Listed below are the electron affinity, minimum direct gap and ionisation energy of 6 films that contain zinc, as obtained from calculations at the WC level with GPAW. All structures were first relaxed using LDA, and the present calculations were performed on these relaxed structures.

| crystal | crystal structure | film | electron affinity (eV) | minimum direct gap (eV) | ionisation energy (eV) |
|---|---|---|---|---|---|
| Zn2TeSe(11-20) | P3m1 | 4.1 Å | 2.95 | 2.810 | 5.8 |
| Mg2ZnO3(10-10) | P-3m1 | 5.1 Å | 3.74 | 1.994 | 5.7 |
| ZnCd2Sn3O9(0001) | – | 15 Å, Zn at the surface | 5.54 | 1.586 | 7.1 |
| Zn2AsBr(11-20) | R3m | 6.1 Å | 3.87 | 1.502 | 5.4 |
| ZnO(100) | P4_2/mnm | 11.1 Å | 4.67 | 1.006 | 5.7 |
| ZnSiAsP(11-20) | R3m | 7.7 Å | 4.68 | 0.847 | 5.2 |

- On the whole, a larger minimum direct gap is accompanied by a higher ionisation energy.
- Zn2TeSe(11-20) and ZnCd2Sn3O9(0001) go against this tendency. Zn2TeSe(11-20) has the larger minimum direct gap of the two (2.810 eV against 1.586 eV). Yet its ionisation energy is lower: 5.8 eV against 7.1 eV.
- With a minimum direct gap of 2.810 eV, Zn2TeSe(11-20) stands at the top of the set. ZnSiAsP(11-20) stands at the bottom, with 0.847 eV.